Calculated with PBEsol in VASP, the degree of spin polarisation near the Fermi level, density and maximum atomic spin moment of 9 crystals of space group Pmm2 are collected in the table below.

```
crystal      degree of spin polarisation (%)  density (g/cm³)  max. spin moment of an atom (μB)
CsTiSeO                                   80            4.378                             0.728
CoCuPdSn                                  49           10.303                             0.960
Co2NiAg                                   71            9.808                             1.696
KVSeO                                     98            3.456                             1.821
Fe4Te3S                                   19            6.614                             2.016
Hf2TiCrN4                                  1           10.415                             2.154
FeCo3Ni3Pt                                67           11.171                             2.511
Fe2Ni3PdPt2                               56           13.016                             3.052
Fe2Ni2PdPt3                               53           14.578                             3.096
```

Maximum atomic spin moment and density tend to rise together here, with some exceptions. Compare KVSeO with CoCuPdSn. The maximum atomic spin moment of KVSeO is larger (1.821 μB against 0.960 μB), yet its density (3.456 g/cm³) is lower than that of CoCuPdSn (10.303 g/cm³). Of all entries, Fe2Ni2PdPt3 has the highest density at 14.578 g/cm³, while KVSeO has the lowest at 3.456 g/cm³. Splitting the table, the 3 crystals that contain platinum average 12.922 g/cm³ in density, while the remaining ones average 7.496 g/cm³.